Crystals of three elements: maximum atomic spin moments

This entry holds the maximum atomic spin moments of 11 crystals of three elements, as calculated with PBEsol in VASP 6.6.1. Unlike the other columns, the mean atomic mass is taken from the formula rather than calculated.

```
crystal             mean atomic mass (u)  max. spin moment of an atom (μB)
EuGa3Pt (I4mm)                       111                             6.483
Fe2Ni5Pd (I4/mmm)                     64                             2.913
Nb3Co4Ag (R-3m)                       78                             0.966
Fe9CoPt2 (P2/m)                       79                             2.725
ZnFeNi2 (Pmmm)                        60                             2.651
Sr3MnN3 (P6_3/m)                      51                             0.980
Mn4AgO8 (R-3m)                        35                             2.607
MnFe2Co (Imma)                        56                             2.456
Fe2AsO5 (I4_1/amd)                    33                             3.698
ZnCuO2 (P3m1)                         40                             0.532
Li6MnO4 (P6_3mc)                      15                             4.058
```

The largest maximum atomic spin moment in the table belongs to EuGa3Pt (6.483 μB), the smallest to ZnCuO2 (0.532 μB). Sorting by maximum atomic spin moment does not bring the mean atomic masses into any recognisable order.